The following table contains the shear modulus and elastic constant C12 of 11 crystals of space group R3m. None of the values are measured. They were obtained from calculations with PET-OMat-S in UPET 0.3.1.

| crystal | shear modulus (GPa) | C12 (GPa) |
|---|---|---|
| CdNiSe2 | 8.3 | 48.3 |
| Al2In3Sb4N | 13.7 | 42.1 |
| Al2BiP | 27.0 | 32.3 |
| In4As3P | 27.1 | 31.7 |
| Si4Ge7Sn3 | 36.0 | 30.6 |
| Nb3V3Mn2 | 44.5 | 159.0 |
| Fe3SiSn | 58.1 | 101.4 |
| TiVWC2 | 130.6 | 113.9 |
| Hf2TaNbC2N2 | 149.1 | 161.0 |
| HfMoCN | 150.1 | 184.7 |
| HfTi3WC5 | 177.8 | 146.8 |

Among the crystals in the table, HfMoCN has the highest elastic constant C12, at 184.7 GPa, and Si4Ge7Sn3 the lowest, at 30.6 GPa. Crystals with a higher shear modulus tend to have a higher elastic constant C12 as well, although the relation is not strict. The comparison of Si4Ge7Sn3 with CdNiSe2 runs against this pattern. Although Si4Ge7Sn3 has a higher shear modulus (36.0 GPa versus 8.3 GPa), its elastic constant C12 of 30.6 GPa is lower than that of CdNiSe2 (48.3 GPa). Grouping the table shows a difference in elastic constant C12: a mean of 164.2 GPa for the 3 crystals that contain hafnium, and 69.9 GPa for the rest.